### Summary of minimum direct gap, surface energy, electron affinity and ionisation energy for films that contain antimony

The minimum direct gap, surface energy, electron affinity and ionisation energy of 11 films that contain antimony were calculated with Quantum ESPRESSO at the PBE level and are collected in the table.

<table>
<tr><th>crystal</th><th>crystal structure</th><th>film</th><th>minimum direct gap (eV)</th><th>surface energy (J/m²)</th><th>electron affinity (eV)</th><th>ionisation energy (eV)</th></tr>
<tr><td>Na3Sb(0001)</td><td>P6_3/mmc</td><td>14.3 Å</td><td>0.510</td><td>0.26</td><td>2.320</td><td>2.8</td></tr>
<tr><td>SrCd2Sb2(11-20)</td><td>P-3m1</td><td>9.6 Å</td><td>0.626</td><td>0.43</td><td>3.362</td><td>4.0</td></tr>
<tr><td>Al2In3Sb3As2(11-20)</td><td>R3m</td><td>4.4 Å</td><td>1.481</td><td>0.32</td><td>3.723</td><td>5.1</td></tr>
<tr><td>Al2GaIn2Sb5(100)</td><td>Imm2</td><td>9.1 Å</td><td>0.899</td><td>0.42</td><td>3.856</td><td>4.7</td></tr>
<tr><td>CuSbSe2(010)</td><td>Pnma</td><td>10.1 Å</td><td>0.840</td><td>0.21</td><td>4.407</td><td>4.9</td></tr>
<tr><td>AlSb(11-20)</td><td>wurtzite</td><td>6.6 Å</td><td>0.917</td><td>0.51</td><td>4.454</td><td>5.0</td></tr>
<tr><td>Al4SbAs2P(11-20)</td><td>R3m</td><td>10.2 Å</td><td>0.875</td><td>0.61</td><td>4.477</td><td>5.0</td></tr>
<tr><td>AlGa3Sb2As2(11-20)</td><td>P3m1</td><td>6.3 Å</td><td>0.498</td><td>0.44</td><td>4.524</td><td>5.0</td></tr>
<tr><td>AlInSbAs(11-20)</td><td>R3m</td><td>6.6 Å</td><td>0.578</td><td>0.52</td><td>4.574</td><td>5.0</td></tr>
<tr><td>Ga3SbAsP(11-20)</td><td>P3m1</td><td>6.2 Å</td><td>0.496</td><td>0.51</td><td>4.631</td><td>5.0</td></tr>
<tr><td>Al2Ga3Sb3As2(11-20)</td><td>R3m</td><td>6.4 Å</td><td>0.319</td><td>0.52</td><td>4.670</td><td>4.9</td></tr>
</table>

The highest surface energy belongs to Al4SbAs2P(11-20) (0.61 J/m²), the lowest surface energy to CuSbSe2(010) (0.21 J/m²). On the whole, the electron affinity is larger where the surface energy is higher. One exception is SrCd2Sb2(11-20), whose surface energy of 0.43 J/m² is higher than the 0.21 J/m² of CuSbSe2(010), whilst its electron affinity, 3.362 eV, is smaller than 4.407 eV. Of the crystals listed, 7 contain aluminium. Their mean surface energy is 0.48 J/m², compared with 0.35 J/m² for the rest.